**Table of crystals of space group P1 with density and mean nearest-neighbour distance**

We calculate density and mean nearest-neighbour distance for 11 crystals of space group P1 with PET-OMAD-S, running UPET 0.3.1, and list the results below. Unlike the other columns, the mean atomic mass is read off the formula rather than computed.

```
crystal        density (g/cm³)  mean nearest-neighbour distance (Å)  mean atomic mass (u)
CdHg5Te6                  8.69                               2.7408                 156.7
ZrHf3Se8                  7.84                               2.6282                 104.9
Zn2SnPbSb2As2             6.18                               2.5588                 106.3
GaIn5As2P4                5.01                               2.4846                  76.5
AlGaIn2S6                 3.62                               2.2799                  51.9
HfTa2Nb2C5               11.66                               2.2147                  78.6
BeAg2SiS4                 4.25                               2.1883                  47.6
SrCa3Zn2W2O12             6.33                               2.0223                  44.9
Zr2HfSi3N8                5.72                               1.8083                  39.8
Si2As3PO14                4.23                               1.6716                  26.8
Mg2WMoH4O10               3.85                               1.5404                  27.4
```

The mean atomic mass and the mean nearest-neighbour distance tend to rise together here: a higher mean atomic mass usually comes with a larger mean nearest-neighbour distance. Not every pair follows the pattern. For Zn2SnPbSb2As2 and ZrHf3Se8, the mean atomic masses are 106.3 u and 104.9 u, so Zn2SnPbSb2As2 has the higher mean atomic mass, yet the mean nearest-neighbour distances are 2.5588 Å and 2.6282 Å, and the mean nearest-neighbour distance of Zn2SnPbSb2As2 is the smaller one.